The table below lists the mean nearest-neighbour distance and surface energy of 14 films that contain hafnium, all calculated with SevenNet-l3i5 in SevenNet.

```
crystal          crystal structure    film  mean nearest-neighbour distance (Å)  surface energy (J/m²)
Hf2Au(001)                  I4/mmm  17.3 Å                               2.9435                   2.00
HfMo(010)                     Cmmm   7.4 Å                               2.7623                   1.20
HfTiSi2Ge2(100)                 C2   6.6 Å                               2.6202                   1.35
Ba2HfO4(001)                I4/mmm  13.5 Å                               2.2892                   0.47
Zr2HfCN2(001)                 Immm  19.6 Å                               2.2563                   1.72
HfC(110)                 rock salt   9.9 Å                               2.2122                   3.11
Hf3N2(11-20)                  R-3m  11.2 Å                               2.1789                   1.61
Zr2HfN3(010)                  Immm   4.5 Å                               2.1734                   1.27
HfNbC2(11-20)                P-6m2   4.8 Å                               2.1696                   2.89
HfTiN2(010)                   Pmmn   8.8 Å                               2.1161                   1.42
HfWC(11-20)                   P3m1   4.6 Å                               2.1153                   3.01
SrHfO3(001)                   Pnma   5.7 Å                               2.0866                   1.07
HfTaO4(101)                 P4/mmm   8.6 Å                               2.0777                   0.93
HfO2(100)                 P4_2/nmc  14.1 Å                               2.0418                   0.94
```

Taken side by side, the mean nearest-neighbour distance and the surface energy of these crystals scatter without a clear pattern. HfWC(11-20) and SrHfO3(001) have almost the same mean nearest-neighbour distance, 2.1153 Å and 2.0866 Å, but their surface energy differs clearly, 3.01 J/m² against 1.07 J/m². In the mean nearest-neighbour distance column the two ends are Hf2Au(001) and HfO2(100): Hf2Au(001) has the largest mean nearest-neighbour distance with 2.9435 Å, and HfO2(100) the smallest mean nearest-neighbour distance with 2.0418 Å.